**Reading a table of crystals that contain oxygen: band gaps**

Consider the following 10 crystals that contain oxygen. Their band gaps were calculated using Quantum ESPRESSO at the PBEsol+U level, and the results are given in the table. The crystal structures had been relaxed beforehand with PBEsol. We should add that the mean atomic mass comes from the formula of each crystal rather than from the calculations.

```
crystal	mean atomic mass (u)	band gap (eV)
BaHf2PbO6 (Pmm2)	79.75	3.5
Ba2CuBrO2 (R-3m)	75.02	2.8
Ba2TiPbO6 (P4mm)	62.57	1.0
PbTiO3 (cubic perovskite)	60.61	2.0
CdRh2O4 (spinel)	54.60	0.7
BaTiO3 (Amm2)	46.64	2.5
CdFe2O4 (I4_1/amd)	41.16	1.5
TiHgB2O6 (R-3)	36.61	2.2
MgAlInO4 (R3m)	32.87	2.6
Ti2GaCuO6 (R3)	32.50	1.7
```

Knowing the band gap of a crystal in this table tells us little about its mean atomic mass. At one end of the range of band gaps stands BaHf2PbO6, with 3.5 eV. At the other end is CdRh2O4, with 0.7 eV.